## Calculated band gaps of crystals that contain titanium

For 6 crystals that contain titanium, I calculated the band gaps with PBE in SIESTA 5.4.2. The results are in the table below. Before these calculations, the structures were relaxed with PBEsol. The mean atomic mass follows from the formula alone and was not calculated.

| crystal | structure | mean atomic mass (u) | band gap (eV) |
|---|---|---|---|
| HfTiPb2N4 | Cm | 87.1 | 1.969 |
| SrTi2PbO6 | P4/mmm | 48.7 | 1.542 |
| ZrTi3Si8 | Cm | 38.3 | 0.000 |
| ZrTiGe2O6 | P4/mmm | 38.0 | 1.043 |
| TiNbO4 | I-4m2 | 34.1 | 0.000 |
| Ti2MnNiO6 | R3 | 30.5 | 0.291 |

- There is a general tendency for the band gap to be larger where the mean atomic mass is higher.
- This does not hold for ZrTi3Si8 and Ti2MnNiO6. The mean atomic mass of ZrTi3Si8 is higher, at 38.3 u against 30.5 u, but its band gap is smaller, at 0.000 eV against 0.291 eV.
- For ZrTi3Si8 and ZrTiGe2O6, the mean atomic mass hardly differs (38.3 u against 38.0 u), while the band gap differs clearly (0.000 eV against 1.043 eV).